For 9 crystals that contain nickel, the volume per atom, transverse speed of sound, Young's modulus and elastic constant C12 were calculated with SevenNet-l3i5 in SevenNet, and the results are collected in the table.

```
crystal      structure  volume per atom (Å³)  transverse speed of sound (km/s)  Young's modulus (GPa)  C12 (GPa)
FeNiIr2         P4/mmm                  12.7                              2.44                 258.25     133.18
NiRu5            P-3m1                  13.7                              2.63                 214.48     224.04
Co2NiPt12         I4/m                  14.9                              2.01                 206.91     202.60
YCo3NiB         P6/mmm                  12.4                              2.71                 149.25     144.29
NiPtSi        P6_3/mmc                  12.8                              2.05                 143.75     239.93
Ni3Pd3Si2Ge        P-6                  13.1                              2.22                 119.85     147.27
NiAs3             Im-3                  18.4                              2.32                  92.08      63.69
NiB          CsCl type                   7.6                              1.68                  62.91     361.50
MgGa3Ni4          R-3m                  12.7                              1.54                  52.18     121.59
```

The transverse speed of sound ranges from 1.54 km/s for MgGa3Ni4 to 2.71 km/s for YCo3NiB. Crystals with a higher Young's modulus tend to have a higher transverse speed of sound as well. Co2NiPt12 and NiAs3 go against this tendency. The Young's modulus of Co2NiPt12 is higher (206.91 GPa against 92.08 GPa), while its transverse speed of sound is lower: 2.01 km/s against 2.32 km/s.